Computed volume per atom, density and band gap of crystals of four elements

We calculated volume per atom, density and band gap for 14 crystals of four elements. The method was PBE+D3. The program was CP2K 2026.2. The results are listed below. The mean atomic mass is not a result of the calculations. It follows from the formula.

```
crystal             mean atomic mass (u)  volume per atom (Å³)  density (g/cm³)  band gap (eV)
Hg4Te2SeS (Pmm2)                   146.1                31.576            7.682           0.00
AlGa3As3P (Pm)                      61.5                22.662            4.505           0.73
CuAgSnSe3 (Cm)                      87.8                25.452            5.731           0.00
Al2Ga3Sb3N2 (R3m)                   65.6                20.665            5.275           0.00
Li4In2SbAs (Pmma)                   56.8                18.515            5.091           0.00
SrLiB3S6 (Cc)                       29.0                20.576            2.343           2.88
Sr2CuI2O2 (I4/mmm)                  74.9                23.572            5.279           0.00
AlTlAsP (P3m1)                      84.3                25.393            5.514           0.00
BaLiB3S6 (Cc)                       33.6                21.999            2.533           2.85
Na2CuAgI4 (P-42m)                   90.6                36.610            4.111           1.57
Ba2Tl2CuO6 (Cmce)                   76.6                16.613            7.660           0.00
Al2In4SbP5 (Pm)                     65.8                25.433            4.298           0.16
Ga2In2SbP3 (Cmm2)                   73.0                25.428            4.765           0.00
Bi2Sb2Te3S3 (Cm)                   114.0                29.305            6.462           0.43
```

The volume per atom ranges from 16.613 Å³ for Ba2Tl2CuO6 to 36.610 Å³ for Na2CuAgI4. The volumes per atom mostly follow the mean atomic masses. A crystal with a higher mean atomic mass usually has a larger volume per atom.

Compare Ba2Tl2CuO6 with AlGa3As3P. The mean atomic mass of Ba2Tl2CuO6, 76.6 u, is higher than the 61.5 u of AlGa3As3P. The volume per atom of Ba2Tl2CuO6, 16.613 Å³, is smaller than the 22.662 Å³ of AlGa3As3P. This goes against the tendency. The mean volume per atom is 20.363 Å³ for the 3 crystals that contain lithium. For the remaining crystals it is 25.701 Å³.